The table listed the minimum direct gaps of 14 crystals of three elements, calculated with PBE+U in VASP. Structural relaxation had been carried out earlier with a different method, r2SCAN. The mean atomic mass was not a calculated result. It followed directly from the chemical formula.

```
crystal    structure  mean atomic mass (u)  minimum direct gap (eV)
Ga2HgSe4         I-4                  93.7                    0.996
ZnHgS2        P6_3mc                  82.5                    0.525
Zn5Te2Se3       Imm2                  81.9                    1.108
Ga2CdSe4         I-4                  81.1                    1.460
ZnGa2Se4         I-4                  74.4                    1.616
W3MoO12         Amm2                  52.5                    0.501
InCu7O4         C2/m                  52.0                    0.776
WMoO6           Imma                  47.0                    0.398
CdCo2O4         Pmmn                  42.0                    1.918
CaZnO2      I4_1/amd                  34.4                    2.997
MgZrO3           R3c                  32.7                    4.766
MgZnO2      I4_1/amd                  30.4                    3.235
MgCo2O4         Pmmn                  29.5                    2.161
Mg3Zn2O5        C2/m                  28.4                    3.568
```

The crystals with the larger minimum direct gap generally had the lower mean atomic mass. Not every crystal followed this tendency. Zn5Te2Se3, with a minimum direct gap of 1.108 eV, had a larger minimum direct gap than WMoO6 (0.398 eV), yet its mean atomic mass of 81.9 u was higher than the 47.0 u of WMoO6.

Ga2HgSe4 and W3MoO12 likewise did not follow the tendency: with 0.996 eV against 0.501 eV, Ga2HgSe4 had the larger minimum direct gap, while its mean atomic mass was higher, at 93.7 u against 52.5 u for W3MoO12. MgZrO3 showed the largest minimum direct gap in the table (4.766 eV), while the smallest minimum direct gap, 0.398 eV, was found for WMoO6. Divided into the 4 crystals that contain magnesium and the remaining ones, the table gave mean values of minimum direct gap of 3.433 eV and 1.230 eV.